For 18 crystals of three elements, the mean nearest-neighbour distance and density were calculated with the unnamed plane-wave code at the r2SCAN+SOC level and are given in the table. The mean atomic mass depends only on the formula and is therefore not a calculated result.

| crystal | structure | mean atomic mass (u) | mean nearest-neighbour distance (Å) | density (g/cm³) |
|---|---|---|---|---|
| InAu6Sn | P-6m2 | 176.9 | 2.840 | 15.5 |
| TaW5Mo2 | I4/mmm | 161.5 | 2.752 | 16.7 |
| TaRuSb | half-Heusler | 134.6 | 2.664 | 11.5 |
| CuAg2Sn3 | R-3c | 105.9 | 2.726 | 8.1 |
| AlRu2W | Heusler | 103.2 | 2.637 | 12.1 |
| HfTa3C4 | Pmmm | 96.2 | 2.234 | 14.0 |
| SrPd2Ge2 | I4/mmm | 89.1 | 2.696 | 7.4 |
| Zr2TaGe6 | C222 | 88.8 | 2.715 | 8.5 |
| Hf3InN4 | Pm-3m | 88.3 | 2.289 | 12.2 |
| W4Si7Ge | Imm2 | 83.7 | 2.582 | 10.2 |
| TaSiP | P4/nmm | 80.0 | 2.550 | 8.8 |
| MgCdSe2 | P-3m1 | 73.7 | 2.789 | 5.6 |
| VMoGe4 | Cmmm | 72.9 | 2.654 | 8.2 |
| HfTiO4 | I4_1/a | 48.4 | 1.893 | 7.6 |
| ZrIn2F6 | C2/m | 48.3 | 2.125 | 4.1 |
| NbAlC | P4/nmm | 44.0 | 2.053 | 5.6 |
| ZrTiC2 | P-3m1 | 40.8 | 2.258 | 5.8 |
| Ti3NbC4 | P-43m | 35.6 | 2.054 | 4.4 |

The mean nearest-neighbour distance ranges from 1.893 Å for HfTiO4 to 2.840 Å for InAu6Sn. Crystals with a larger mean nearest-neighbour distance mostly also have a higher mean atomic mass. One exception is MgCdSe2. Its mean nearest-neighbour distance is larger than that of AlRu2W (2.789 Å against 2.637 Å), but its mean atomic mass, 73.7 u, is lower than that of AlRu2W, 103.2 u. Although TaW5Mo2 and MgCdSe2 are close in mean nearest-neighbour distance, at 2.752 Å and 2.789 Å, their mean atomic mass values of 161.5 u and 73.7 u are clearly different.